## Calculated effective electron mass and formation energy of crystals of space group Cm

SIESTA 5.4.2 calculations at the AM05 level were carried out for 8 crystals of space group Cm, and the resulting effective electron mass and formation energy are tabulated below.

```
crystal	electron mass (mₑ)	formation energy (eV/atom)
Mg2SiSnO6	0.40	-2.24
Mg4IBr7	0.28	-1.46
Mg2SiGeO6	0.40	-2.39
MgCd4HgSe6	0.07	-0.63
Al2In3BN6	0.19	-0.49
Ca4IBr7	0.80	-2.11
Sr4IBr7	0.33	-2.23
AlGa2N3	0.22	-0.93
```

Among the crystals listed, Ca4IBr7 has the largest effective electron mass, at 0.80 mₑ, and MgCd4HgSe6 the smallest, at 0.07 mₑ. Where the formation energy is higher, the effective electron mass is, as a rule, smaller.

Against this trend, the effective electron mass of Ca4IBr7 (0.80 mₑ) is larger than that of Mg2SiSnO6 (0.40 mₑ), even though the formation energy of Ca4IBr7 (−2.11 eV/atom) is higher than that of Mg2SiSnO6 (−2.24 eV/atom). For the 3 crystals that contain bromine, the effective electron mass averages 0.47 mₑ, whereas the remaining crystals average 0.26 mₑ.